# A comparison of defect formation energy and outward shift of the neighbours in point defects in crystals that contain germanium

The table below lists the defect formation energy and outward shift of the neighbours of 13 point defects in crystals that contain germanium, calculated with PBEsol in VASP.

| crystal | crystal structure | defect | defect formation energy (eV) | mean outward shift of neighbours (Å) |
|---|---|---|---|---|
| SiGeO4 | Cmmm | Ge vacancy, −2.25% biaxial strain in the (001) plane, cell of 23 atoms | 11.0 | 0.05 |
| ZrGeO4 | Cmmm | Ge vacancy, cell of 23 atoms | 10.4 | 0.30 |
| BaSrGe2O6 | P4/mmm | Ge-on-Sr antisite, cell of 40 atoms | 5.4 | 0.01 |
| MgGeO3 | R-3 | O vacancy, cell of 39 atoms | 5.0 | 0.00 |
| MgZnGe2O6 | R3 | Zn-on-Ge antisite (site 2 of 2), cell of 40 atoms | 4.4 | 0.10 |
| WSiGe | Cmmm | Si-on-W antisite (next to 4 Ge and 6 Si), cell of 36 atoms | 4.1 | 0.04 |
| NaTaGeO5 | C2/c | O vacancy (next to 1 Ge and 1 Ta), cell of 31 atoms | 3.7 | -0.13 |
| Cr6CdGe | Pm-3 | Ge vacancy, cell of 31 atoms | 3.5 | -0.10 |
| Si5Ge | P3m1 | Si vacancy (site 4 of 5), cell of 23 atoms | 3.1 | -0.22 |
| Si3Ge2 | R-3m | Ge vacancy (site 2 of 2), cell of 29 atoms | 3.0 | -0.39 |
| NiRuGe4 | R-3m | Ge-on-Ni antisite, cell of 24 atoms | 1.5 | 0.16 |
| SiGe7Sn4 | P3m1 | Sn-on-Ge antisite (site 1 of 7), cell of 36 atoms | 0.3 | 0.13 |
| Ge3Sn2Te2Se3 | Cm | Sn-on-Ge antisite (site 1 of 3), cell of 30 atoms | -0.3 | 0.09 |

No consistent tendency in the defect formation energy can be read from the outward shift of the neighbours for this set of crystals. Taking separately the 6 crystals that contain oxygen, one finds a mean defect formation energy of 6.7 eV for them and of 2.2 eV for the rest.

Only neutral defects are considered, and the energies refer to exchange of atoms with the pure elements.